This brief collects calculated values of effective electron mass, formation energy, mean nearest-neighbour distance and minimum direct gap for 12 crystals that contain tin. All calculations were done with PBE+D3 in CP2K.

| crystal | structure | electron mass (mₑ) | formation energy (eV/atom) | mean nearest-neighbour distance (Å) | minimum direct gap (eV) |
|---|---|---|---|---|---|
| Cd4SiSnO8 | F-43m | 0.188 | -1.4832 | 1.96 | 0.447 |
| Zn4SiSnO8 | F-43m | 0.234 | -1.6526 | 1.90 | 1.272 |
| Mg4SiSnO8 | F-43m | 0.318 | -2.4569 | 1.89 | 3.134 |
| CaZnSn2O4 | I4mm | 0.377 | -1.5298 | 2.11 | 1.804 |
| Sn3SeS5 | P3m1 | 0.380 | -0.4133 | 2.63 | 1.025 |
| Si5SnC6 | P3m1 | 0.430 | 0.0431 | 1.90 | 2.478 |
| ZnSn2O3 | P2_1/m | 0.529 | -1.1205 | 2.13 | 1.014 |
| ZnSn3O4 | Pmm2 | 0.533 | -1.1548 | 2.14 | 1.804 |
| GeSn3S8 | P2/m | 0.542 | -0.3613 | 2.53 | 1.002 |
| BaSn2PbO6 | I-42m | 0.558 | -1.7237 | 2.23 | 1.228 |
| SnPbBr6 | R3 | 1.346 | -0.9582 | 2.73 | 1.446 |
| SnPbCl6 | R3 | 1.520 | -1.1039 | 2.55 | 2.420 |

Crystals with a larger mean nearest-neighbour distance tend to have a larger effective electron mass as well. One exception is Sn3SeS5. Its mean nearest-neighbour distance of 2.63 Å is larger than the 2.14 Å of ZnSn3O4, but its effective electron mass, 0.380 mₑ, is smaller than that of ZnSn3O4, 0.533 mₑ. The same kind of exception appears for Cd4SiSnO8 and Mg4SiSnO8. Of the two, Cd4SiSnO8 has the larger mean nearest-neighbour distance, 1.96 Å against 1.89 Å, but its effective electron mass is smaller: 0.188 mₑ against 0.318 mₑ for Mg4SiSnO8. For GeSn3S8 and SnPbCl6, the mean nearest-neighbour distance is almost the same (2.53 Å against 2.55 Å), whereas the effective electron mass differs clearly (0.542 mₑ against 1.520 mₑ). Among these crystals, SnPbBr6 has the largest mean nearest-neighbour distance (2.73 Å) and Mg4SiSnO8 the smallest (1.89 Å).